**Crystals of space group C2 and their calculated band gap and formation energy**

Using Quantum ESPRESSO 7.5 at the PBE level, the band gap and formation energy were computed for 9 crystals of space group C2, and the table below reports them. No calculation is needed for the mean atomic mass, since it follows from the formula alone.

```
crystal      mean atomic mass (u)  band gap (eV)  formation energy (eV/atom)
Zr6HfGeO16                   43.9          4.119                       −3.19
VCoNi3Mo                     63.7          0.000                       −0.12
Al8Ag2PtRu                   60.6          0.000                       −0.23
ScGaN2                       35.7          1.510                       −0.91
TiTaSi3Ge                    64.3          0.000                       −0.45
Zr7HfSi8                     65.1          0.000                       −0.93
HfSn3O8                      55.2          2.587                       −1.78
Zr6TiGeO16                   38.5          3.536                       −3.14
YScAl2In2N6                  41.8          1.526                       −0.74
```

The highest formation energy in this set belongs to VCoNi3Mo (−0.12 eV/atom), and the lowest formation energy belongs to Zr6HfGeO16 (−3.19 eV/atom). As a broad tendency, the crystals with a larger band gap are the ones with a lower formation energy, though not in every case.

The comparison between YScAl2In2N6 and Zr7HfSi8 departs from this pattern, since YScAl2In2N6 has the larger band gap, 1.526 eV against 0.000 eV, while its formation energy is higher, −0.74 eV/atom against −0.93 eV/atom. The 3 crystals that contain oxygen have a mean formation energy of −2.70 eV/atom, while the remaining crystals average −0.56 eV/atom. Band gaps calculated with PBE are usually smaller than measured ones.